Calculated minimum optical phonon frequency, formation energy and maximum zone-centre phonon frequency without LO shift of crystals of space group Cm

Listed below are 17 crystals of space group Cm with their minimum optical phonon frequency, formation energy and maximum zone-centre phonon frequency without LO shift. These are calculated values, obtained with MACE-MPA-0 in MACE.

| crystal | min. optical phonon at Γ (cm⁻¹) | formation energy (eV/atom) | max. phonon at Γ, no LO shift (cm⁻¹) |
|---|---|---|---|
| Ge7Sn5 | 36.58 | 0.0644 | 235 |
| Ga5SbAs4 | 55.93 | -0.2973 | 243 |
| Ga4SbAs5 | 17.31 | -0.2131 | 250 |
| SiGe2PbSe5 | -264.07 | -0.2158 | 267 |
| GaIn5As3P3 | 47.63 | -0.2571 | 314 |
| AlGa7As7P | 51.21 | -0.3769 | 335 |
| Al5Sb2As2P | 59.41 | -0.3525 | 388 |
| Al4SbAsP2 | 74.95 | -0.4351 | 402 |
| Al3In2As4P | 54.28 | -0.3845 | 404 |
| Co2Pt5IrSi8 | 52.04 | -0.6615 | 409 |
| LaScTa2S8 | -41.55 | -1.2243 | 437 |
| Zn3CuO4 | 75.42 | -1.2854 | 496 |
| MgZn3O4 | 100.24 | -1.8731 | 510 |
| CaZn5O6 | 74.93 | -1.7738 | 520 |
| YGa5N6 | 66.29 | -0.6146 | 650 |
| Sc2AlInO6 | -106.15 | -2.9734 | 679 |
| YSc2GaSiO8 | -222.14 | -2.9793 | 794 |

Crystals with a higher maximum zone-centre phonon frequency without LO shift tend, on the whole, to have a lower formation energy. This does not hold for YGa5N6 and Zn3CuO4. The maximum zone-centre phonon frequency without LO shift of YGa5N6 is higher, at 650 cm⁻¹ against 496 cm⁻¹, but its formation energy is higher, at -0.6146 eV/atom against -1.2854 eV/atom. A further exception concerns SiGe2PbSe5 and Ga5SbAs4: SiGe2PbSe5 has the higher maximum zone-centre phonon frequency without LO shift of the two (267 cm⁻¹ against 243 cm⁻¹), yet its formation energy is higher than that of Ga5SbAs4 (-0.2158 eV/atom against -0.2973 eV/atom). Of the crystals in the table, 3 contain scandium. Their mean formation energy is -2.3923 eV/atom, while that of the others is -0.6197 eV/atom.

Where the table gives a phonon frequency below zero, this represents an imaginary frequency. The corresponding structure is therefore not stable in this form. Please bear in mind that some of these crystals exist only on paper, and calculations of this kind cannot show whether all of them can be made.